The values in the table were obtained from r2SCAN+D3(BJ) calculations in VASP and cover the maximum gap near the Fermi level, distance to the site's neighbours and change in volume per atom of 15 point defects in crystals that contain tungsten.

| crystal | crystal structure | defect | max. gap near the Fermi level (eV) | mean distance to neighbours (Å) | change in volume (%) |
|---|---|---|---|---|---|
| W4Te2SeS5 | Cm | 25% Ta | 0.34 | 2.479 | 1.545 |
| WSe2 | P6_3/mmc | Si-doped, cell of 24 atoms | 0.57 | 2.485 | 1.325 |
| WMoS4 | P-6m2 | 6.25% Cl | 0.61 | 2.528 | 0.449 |
| W3MoS8 | Pmm2 | Nb-doped, cell of 24 atoms | 0.54 | 2.436 | 0.354 |
| WMo3Se4S4 | R3m | Sb-doped, cell of 24 atoms | 0.53 | 2.736 | 0.246 |
| W2Mo2Se3S5 | P3m1 | Cl-doped, cell of 36 atoms | 0.75 | 2.538 | -0.029 |
| WS2 | P6_3/mmc | C-doped, cell of 24 atoms | 0.22 | 2.026 | -0.452 |
| W4Se5S3 | P3m1 | As-doped, cell of 36 atoms | 0.40 | 2.522 | -0.499 |
| WMoSe4 | Pmma | Cl-doped, cell of 24 atoms | 0.72 | 2.525 | -0.524 |
| WMoTe2Se2 | P3m1 | V-doped, cell of 24 atoms | 0.30 | 2.582 | -0.545 |
| W2Se3S | P3m1 | P-doped, cell of 24 atoms | 0.63 | 2.411 | -0.606 |
| W4Te3Se5 | Cm | 10% P | 0.58 | 2.385 | -0.665 |
| WMoSe2S2 | P-6m2 | P-doped, cell of 24 atoms | 0.52 | 2.419 | -0.777 |
| WSeS | P3m1 | 25% As | 0.33 | 2.545 | -0.881 |
| WTeSe | P6_3mc | P-doped, cell of 24 atoms | 0.41 | 2.396 | -1.112 |

In this table, the change in volume per atom and the maximum gap near the Fermi level showed no clear relation. Of the crystals in the table, Cl-doped W2Mo2Se3S5 had the largest maximum gap near the Fermi level, at 0.75 eV, and C-doped WS2 the smallest maximum gap near the Fermi level, at 0.22 eV.